## Computed density and volume per atom of crystals of space group P3_221

UPET was used to compute the density and volume per atom of 8 crystals of space group P3_221 with PET-MAD-S 1.6. The table collects the results.

```
crystal  density (g/cm³)  volume per atom (Å³)
HgTe                 8.2                33.309
CdSe                 6.2                25.537
Te                   5.8                36.527
SnO2                 5.0                16.788
GeO2                 4.2                13.692
CO2                  3.4                 7.102
SiO2                 2.6                12.649
TiO2                 2.2                19.748
```

As a rule, the volume per atom goes up with the density. It is a tendency, not a law. Not every crystal fits. GeO2 has a higher density than TiO2, 4.2 g/cm³ against 2.2 g/cm³. Yet its volume per atom is smaller, 13.692 Å³ against 19.748 Å³. A crystal's density depends only on how heavy its atoms are on average and how much room each one has. The mean atomic mass in u, divided by the volume per atom in Å³, times 1.6605, gives the density in g/cm³. On average, the volume per atom is 13.996 Å³ for the 5 crystals that contain oxygen, and 31.791 Å³ for the others. At the top for volume per atom stands Te, with 36.527 Å³. At the bottom stands CO2, with 7.102 Å³.